## Computed effective electron masses of selected crystals that contain iron

The table lists the effective electron masses of 10 crystals that contain iron, calculated with PBEsol in Quantum ESPRESSO. Unlike the other columns, the mean atomic mass is not calculated but taken from the formula.

| crystal | structure | electron mass (mₑ) | mean atomic mass (u) |
|---|---|---|---|
| TaFeSb | half-Heusler | 0.337 | 119.52 |
| Nb2Fe2SbAs | P-4m2 | 0.288 | 82.36 |
| NbFeAs | half-Heusler | 0.291 | 74.56 |
| Fe2SbAsS2 | P2_1 | 0.969 | 62.08 |
| FeSeS | P2_12_12 | 1.410 | 55.63 |
| FeSeS | Pmn2_1 | 1.398 | 55.63 |
| NaLa2FeO6 | R-3 | 1.416 | 45.26 |
| NbFeO4 | P2/c | 2.703 | 35.46 |
| BaCaFeH6 | F-43m | 1.308 | 26.59 |
| BaMgFeH6 | F-43m | 1.001 | 24.84 |

There is a tendency for the effective electron mass to be smaller in crystals whose mean atomic mass is higher. The trend is broken by FeSeS (P2_12_12) and BaMgFeH6. With 55.63 u, FeSeS (P2_12_12) has a higher mean atomic mass than BaMgFeH6 with 24.84 u, but the effective electron mass of FeSeS (P2_12_12) (1.410 mₑ) is larger than that of BaMgFeH6 (1.001 mₑ). The same kind of exception occurs for NaLa2FeO6 and BaCaFeH6. Although NaLa2FeO6 has the higher mean atomic mass of the two (45.26 u against 26.59 u), its effective electron mass is larger: 1.416 mₑ against 1.308 mₑ. The effective electron mass is largest for NbFeO4 (2.703 mₑ) and smallest for Nb2Fe2SbAs (0.288 mₑ).